# Crystals of space group C222 compared by band gap on the k-point mesh and net spin moment per atom

Calculations with PBE+U in VASP supplied the band gap on the k-point mesh and net spin moment per atom shown for the 9 crystals of space group C222 in this table. Gaps under 0.1 eV are given as zero. No calculation lies behind the mean atomic mass, which is determined by the composition given in the formula.

```
crystal      mean atomic mass (u)  gap on the k-point mesh (eV)  net moment per atom (μB)
Rb4MgFe3F12                 38.08                          3.41                      0.60
GdY3V4O16                   36.82                          2.98                      0.29
BaV2O6                      37.25                          2.90                      0.00
MnZn3Cr8O16                 32.97                          2.72                      0.18
LiNiGe2O6                   30.69                          1.71                      0.00
NaCoGe2O6                   32.32                          1.59                      0.00
CrTlSi2O6                   40.85                          1.36                      0.00
Zn3CrFe8O16                 33.96                          0.82                      1.29
FeCuGe2O6                   36.06                          0.49                      0.50
```

Averaged over the 3 crystals that contain iron, the net spin moment per atom is 0.80 μB, against 0.08 μB for the rest. Whatever the mean atomic mass, the net spin moment per atom varies without any evident dependence on it in this set.